# Calculated electron affinity and ionisation energy of sheets that contain antimony

The following table contains the electron affinity and ionisation energy of 10 sheets that contain antimony. These values were obtained by calculation with PBE0@PBE, run in GPAW 26.7.0. Relaxation of the crystal structures had been carried out beforehand with PBE+D3(BJ).

| crystal | form | electron affinity (eV) | ionisation energy (eV) |
|---|---|---|---|
| BiSbI6 | 2 layers | 3.5 | 6.86 |
| SbAsTe2S | single layer | 3.6 | 5.33 |
| Sb2S3 | 2 layers | 3.6 | 6.05 |
| Sb2Te3 | 2 layers | 3.6 | 5.08 |
| Sb2Se3 | 2 layers | 3.8 | 5.60 |
| BiSbTe3 | single layer | 3.8 | 5.65 |
| AgSbBr4 | 2 layers | 4.1 | 7.45 |
| BiSbTe2Se | 2 layers | 4.1 | 5.28 |
| Sb2TeSe2 | single layer | 4.1 | 6.00 |
| BiSbTeSe2 | 2 layers | 4.3 | 5.75 |

Of the crystals in the table, AgSbBr4 had the highest ionisation energy, at 7.45 eV, and Sb2Te3 the lowest, at 5.08 eV. The values did not reveal any clear connection between the electron affinity and the ionisation energy. A mean ionisation energy of 5.52 eV was found for the 6 crystals that contain tellurium, against 6.49 eV for the rest.